Using GPAW with PBE, the densities of states near the Fermi level were calculated for 14 crystals of space group P-3m1. The table below shows what came out. The atomic positions and cell shapes come from an earlier relaxation with PBEsol. Unlike the other columns, the mean atomic mass needs no calculation of this kind. We can work it out from the formula alone.

<table>
<tr><th>crystal</th><th>DOS within 0.2 eV of the Fermi level (states/eV per atom)</th><th>mean atomic mass (u)</th></tr>
<tr><td>Ta2W</td><td>1.104</td><td>181.9</td></tr>
<tr><td>WMo2</td><td>0.819</td><td>125.2</td></tr>
<tr><td>K2IrF6</td><td>0.757</td><td>42.7</td></tr>
<tr><td>NbMo3N4</td><td>0.451</td><td>54.6</td></tr>
<tr><td>WMoN2</td><td>0.441</td><td>77.0</td></tr>
<tr><td>NiCuSn2</td><td>0.389</td><td>89.9</td></tr>
<tr><td>CdAuSn2</td><td>0.338</td><td>136.7</td></tr>
<tr><td>Au3PdSn4</td><td>0.320</td><td>146.5</td></tr>
<tr><td>Zr2HfN3</td><td>0.303</td><td>67.2</td></tr>
<tr><td>Ba2ZrTiSe6</td><td>0.301</td><td>88.8</td></tr>
<tr><td>HfTa2O6</td><td>0.269</td><td>70.7</td></tr>
<tr><td>In3Pt2</td><td>0.229</td><td>146.9</td></tr>
<tr><td>HfCu2P2</td><td>0.124</td><td>73.5</td></tr>
<tr><td>YSc2N3</td><td>0.020</td><td>36.8</td></tr>
</table>

If we compare the density of states near the Fermi level with the mean atomic mass, no clear pattern appears. Knowing one of them here does not tell us much about the other. The density of states near the Fermi level spans a range from 0.020 states/eV per atom for YSc2N3 up to 1.104 states/eV per atom for Ta2W. These are the lowest and highest values in the table. Taking the mean density of states near the Fermi level over the 3 crystals that contain tungsten gives 0.788 states/eV per atom. For the remaining crystals, the mean is 0.318 states/eV per atom.